Work function, surface energy and density of states near the Fermi level in films that contain silver

The table below lists 18 films that contain silver. For each crystal it gives the work function, surface energy and density of states near the Fermi level. All values were calculated with PBE in Quantum ESPRESSO.

```
crystal          crystal structure    film  work function (eV)  surface energy (J/m²)  DOS within 0.2 eV of the Fermi level (states/eV per atom)
Ag3O4(010)                  P2_1/c   9.3 Å                6.16                   0.91                                                       0.65
CoAgSi2(010)                Pmn2_1   6.5 Å                4.91                   0.97                                                       0.67
NiCu2Ag(10-10)               P-3m1   4.6 Å                4.78                   1.12                                                       0.73
Ag2Au(10-11)             CdI2 type  12.0 Å                4.69                   0.73                                                       0.30
Al2CoAg(110)                P4/mmm   6.1 Å                4.69                   1.44                                                       0.64
Al2AgPd(110)               Heusler   6.6 Å                4.67                   0.86                                                       0.38
AgSnSe2(11-20)                R-3m   6.1 Å                4.65                   0.34                                                       0.25
LiAg3Pd2H4(010)               Amm2   6.9 Å                4.52                   0.52                                                       0.16
CuAg2Sn(010)                P2_1/m   9.3 Å                4.47                   0.63                                                       0.28
InAg3(111)              Cu3Au type   9.8 Å                4.36                   0.61                                                       0.42
In3NiAg(11-20)                P3m1   9.3 Å                4.22                   0.57                                                       0.47
ScAg2(001)                  I4/mmm   4.5 Å                4.19                   1.09                                                       0.83
TaAg3(111)              Cu3Au type   4.8 Å                4.18                   0.78                                                       1.33
CuAgAu2Sn2(100)               Immm   4.0 Å                4.09                   0.60                                                       0.29
AlCoAg(100)                   I4mm   7.3 Å                4.05                   1.81                                                       1.06
In3Ag2(10-10)                P-3m1   4.1 Å                3.82                   0.62                                                       0.58
Li2Ag5(100)                   C2/m   9.6 Å                3.80                   0.75                                                       0.30
Hf2Ag(100)                  I4/mmm   8.0 Å                3.48                   1.89                                                       1.00
```

Now compare the surface energy with the density of states near the Fermi level. Crystals with a higher surface energy mostly have a higher density of states near the Fermi level as well. This is a tendency, not a strict rule. Not every crystal follows this trend. Compare Al2CoAg(110) with TaAg3(111). Al2CoAg(110) has the higher surface energy of the two, 1.44 J/m² against 0.78 J/m². Yet its density of states near the Fermi level is lower, 0.64 states/eV per atom against 1.33 states/eV per atom. Let us compare averages. The 3 crystals that contain tin have a mean density of states near the Fermi level of 0.27 states/eV per atom. The rest have a mean density of states near the Fermi level of 0.63 states/eV per atom. Let us start with the density of states near the Fermi level. TaAg3(111) has the highest density of states near the Fermi level in the table, at 1.33 states/eV per atom. LiAg3Pd2H4(010) has the lowest, at 0.16 states/eV per atom.